For 7 crystals that contain aluminium we now have volume per atom, maximum zone-centre phonon frequency without LO shift, minimum optical phonon frequency and elastic constant C33, calculated at the SevenNet-0 level in SevenNet. They are all in the table.

| crystal | volume per atom (Å³) | max. phonon at Γ, no LO shift (cm⁻¹) | min. optical phonon at Γ (cm⁻¹) | C33 (GPa) |
|---|---|---|---|---|
| KAlTe2 (P3m1) | 39.7 | 335.24 | 31.95 | 43.2 |
| Rb2Al2SO3 (R-3m) | 20.4 | 932.68 | −113.60 | 94.3 |
| Sc2Al2SnC2 (R3m) | 17.4 | 641.45 | 41.87 | 164.3 |
| Al2NiCuPt (P3m1) | 14.8 | 330.03 | 83.75 | 247.9 |
| ScAlAg2O4 (P-3m1) | 12.8 | 678.20 | 42.35 | 360.8 |
| Y2ScAlN4 (R-3m) | 12.4 | 639.51 | 100.62 | 331.3 |
| AlW2N3 (P-6m2) | 9.9 | 651.47 | −25.88 | 712.9 |

In most cases the crystal with the higher elastic constant C33 has the smaller volume per atom. Compare ScAlAg2O4 with Y2ScAlN4: elastic constant C33 is 360.8 GPa and 331.3 GPa, volume per atom is 12.8 Å³ and 12.4 Å³. So ScAlAg2O4 has the higher elastic constant C33 but the larger volume per atom. Of all crystals in the table, AlW2N3 has the highest elastic constant C33 (712.9 GPa) and KAlTe2 the lowest elastic constant C33 (43.2 GPa).

Reading the phonon frequencies: a negative entry marks an imaginary mode, and that tells us the structure is not stable in this form.